Calculated change in volume per atom, distance to the site's neighbours and maximum gap near the Fermi level for point defects in crystals that contain nitrogen

The following table gives calculated change in volume per atom, distance to the site's neighbours and maximum gap near the Fermi level for 8 point defects in crystals that contain nitrogen. The calculations used PBE and were carried out with Quantum ESPRESSO.

\begin{tabular}{lrrrrr}
\hline
crystal & crystal structure & defect & change in volume (\%) & mean distance to neighbours (Å) & max. gap near the Fermi level (eV) \\
\hline
Ge3N4 & P6\_3/m & Si-doped, cell of 28 atoms & -1.495 & 1.761 & 2.08 \\
YSc4N5 & C2/m & O-doped, cell of 30 atoms & -0.376 & 2.321 & 0.21 \\
BC2N & P222\_1 & 12.5\% S & 5.243 & 1.800 & 1.57 \\
Lu3Sc2N5 & R-3m & 20\% O & -0.752 & 2.392 & 0.65 \\
Ga3AlN4 & Pm & O-doped, cell of 32 atoms & 1.465 & 2.040 & 1.97 \\
Sc2AlN3 & P4/nmm & Pb-doped, cell of 48 atoms & 1.971 & 2.287 & 0.20 \\
GaAlN2 & Pm & 6.25\% C & 0.705 & 1.971 & 2.06 \\
ScInN2 & P4/mmm & Ti-doped, cell of 32 atoms & -0.924 & 2.219 & 0.52 \\
\hline
\end{tabular}

Across the table, the maximum gap near the Fermi level mostly falls as the distance to the site's neighbours rises, though not in every case. One case that departs from this is Lu3Sc2N5 with 20% O, whose distance to the site's neighbours of 2.392 Å exceeds the 2.287 Å of Pb-doped Sc2AlN3, while its maximum gap near the Fermi level of 0.65 eV is larger than the 0.20 eV of Pb-doped Sc2AlN3. Averaged over the 4 crystals that contain scandium, the distance to the site's neighbours is 2.305 Å, while the remaining crystals average 1.893 Å.